Calculations with revPBE in FLEUR MaX-R8.1 gave the minimum direct gaps shown here. The table contains 9 crystals of space group R-3m. The structures used here come from an earlier relaxation with PBEsol. The column with the mean atomic mass comes from the formula alone.

```
crystal,mean atomic mass (u),minimum direct gap (eV)
YOF,41,5.135
BaSrCl2F2,56,4.023
Mg3ZnO4,25,3.447
MgZnO2,30,3.052
ScInN2,47,2.622
Cs4HfTiCl12,66,2.466
SrHfN2,74,0.863
InCuO2,53,0.792
Ge2TeSe,88,0.151
```

A larger minimum direct gap tends to go with a lower mean atomic mass. The rule does not hold for every pair. Against the trend, the mean atomic mass of YOF is higher than that of Mg3ZnO4, at 41 u against 25 u. This holds although the minimum direct gap of YOF is larger, at 5.135 eV against 3.447 eV.